## Young's modulus, density, minimum direct gap and static permittivity for a set of crystals of space group P4mm

The Young's modulus, density, minimum direct gap and static permittivity were calculated for 10 crystals of space group P4mm. The method is PBEsol. The program is VASP.

| crystal | Young's modulus (GPa) | density (g/cm³) | minimum direct gap (eV) | static relative permittivity |
|---|---|---|---|---|
| Ti2SnPbO6 | 100.7 | 6.63 | 2.112 | 49.26 |
| NaTi2BiO6 | 89.0 | 5.77 | 2.393 | 51.17 |
| Sr2Cu2SeSF2 | 90.4 | 5.51 | 1.468 | 12.97 |
| BaSrCu2S2F2 | 90.5 | 5.46 | 1.659 | 13.47 |
| CsNbO3 | 81.2 | 5.15 | 2.610 | 29.64 |
| CaNbNO2 | 121.4 | 4.44 | 1.860 | 23.19 |
| Cs2LiAgCl4 | 18.3 | 3.75 | 3.296 | 8.16 |
| SrMg2N2 | 80.6 | 3.37 | 1.370 | 23.27 |
| Rb2Ca2SbAs | 27.4 | 3.35 | 1.478 | 12.76 |
| CsKHCl | 15.9 | 2.63 | 3.186 | 6.33 |

The largest value of the static permittivity is 51.17, for NaTi2BiO6. The smallest is 6.33, for CsKHCl. Crystals with a higher density mostly have a higher static permittivity. One exception is Sr2Cu2SeSF2. It has a higher density than SrMg2N2 (5.51 g/cm³ against 3.37 g/cm³), but a lower static permittivity (12.97 against 23.27). Split the table into the 4 crystals that contain oxygen and the rest. The mean static permittivity is 38.31 for the first group and 12.83 for the second.

The results say nothing about whether each crystal can be made. Some of them exist only on paper.